Crystals of space group P312: computed lattice parameters a

Listed below are the lattice parameters a of 11 crystals of space group P312. The values were calculated with VASP 6.6.1 at the LDA level. The mean atomic mass column is determined by the formula of each crystal, not by the calculations.

```
crystal      a (Å)  mean atomic mass (u)
Ta6CN2        5.27                125.08
Ag2SnBiAsS6   6.43                 73.70
Ru6CN2        4.83                 71.83
Nb6CN2        5.31                 66.38
SrNbBiS6      6.90                 64.65
V6BiN2        5.52                 60.29
PbSbAsO6      5.11                 55.54
SrNbSbS6      6.42                 54.96
Al10WMo       4.85                 45.80
V6CN2         4.86                 38.41
Ti3GeO8       5.79                 28.69
```

The largest lattice parameter a is found for SrNbBiS6 (6.90 Å), the smallest for Ru6CN2 (4.83 Å). The lattice parameter a and the mean atomic mass of the listed crystals do not appear to be correlated in any clear way.